### Magnesium-doped crystals compared by change in volume per atom and distance to the site's neighbours

Each row of the table belongs to one of 8 magnesium-doped crystals and gives change in volume per atom and distance to the site's neighbours, calculated with PBEsol in VASP.

```
crystal,crystal structure,defect,change in volume (%),mean distance to neighbours (Å)
LaAuO2,P6_3/mmc,"Mg-doped, cell of 32 atoms",-3.5,2.2312
Sc2S3,Fddd,"Mg-doped, cell of 40 atoms",-0.3,2.5811
Si4Ge,R-3m,"Mg-doped, cell of 30 atoms",1.5,2.5534
Si2Ge,P3m1,"Mg-doped, cell of 24 atoms",2.4,2.5801
Ag3Sb,Pmm2,"Mg-doped, cell of 32 atoms",0.4,3.0058
ZnCd2Se3,P3m1,"Mg-doped, cell of 36 atoms",0.8,2.6092
InAgAu,half-Heusler,"Mg-doped, cell of 24 atoms",-0.2,2.7507
LiAlO2,P3m1,"Mg-doped, cell of 36 atoms",0.2,2.0399
```

Mg-doped Si2Ge shows the largest change in volume per atom here (2.4 %), Mg-doped LaAuO2 the smallest (−3.5 %). Across the table, the change in volume per atom and the distance to the site's neighbours vary without a clear connection.